## The band gap, effective electron mass and mean nearest-neighbour distance of crystals of space group R3

The table below lists the band gap, effective electron mass and mean nearest-neighbour distance of 11 crystals of space group R3. I calculated all values with PBE in VASP.

| crystal | band gap (eV) | electron mass (mₑ) | mean nearest-neighbour distance (Å) |
|---|---|---|---|
| TiCu2WO6 | 0.5 | 1.02 | 1.92 |
| MgTi2ZnO6 | 3.2 | 3.17 | 1.92 |
| Ga6AsP5 | 1.1 | 0.17 | 2.39 |
| ScGa2BiO6 | 2.7 | 0.71 | 2.02 |
| Na2VBiO6 | 0.6 | 1.14 | 2.01 |
| LaGa2BiO6 | 3.0 | 0.67 | 2.07 |
| YGa2BiO6 | 2.8 | 0.67 | 2.04 |
| HfMn2SnO6 | 1.1 | 0.34 | 2.07 |
| NaTeH6O6F | 3.6 | 0.73 | 1.20 |
| Al6SbAs4P | 1.4 | 0.14 | 2.46 |
| Mg2HfSiO6 | 4.8 | 0.55 | 1.90 |

The effective electron masses range from 0.14 mₑ for Al6SbAs4P up to 3.17 mₑ for MgTi2ZnO6. As a rule of thumb, the effective electron mass and the mean nearest-neighbour distance pull in opposite directions here: where the effective electron mass is larger, the mean nearest-neighbour distance tends to be smaller. The tendency does not hold for ScGa2BiO6 compared with Mg2HfSiO6. Although the effective electron mass of ScGa2BiO6 is larger (0.71 mₑ against 0.55 mₑ), its mean nearest-neighbour distance, 2.02 Å, is larger than the 1.90 Å of Mg2HfSiO6. A second exception involves MgTi2ZnO6 and NaTeH6O6F: MgTi2ZnO6 has the larger effective electron mass (3.17 mₑ against 0.73 mₑ), yet its mean nearest-neighbour distance of 1.92 Å is larger than the 1.20 Å of NaTeH6O6F.

As is usual for PBE, the calculated band gaps are expected to be smaller than measured ones.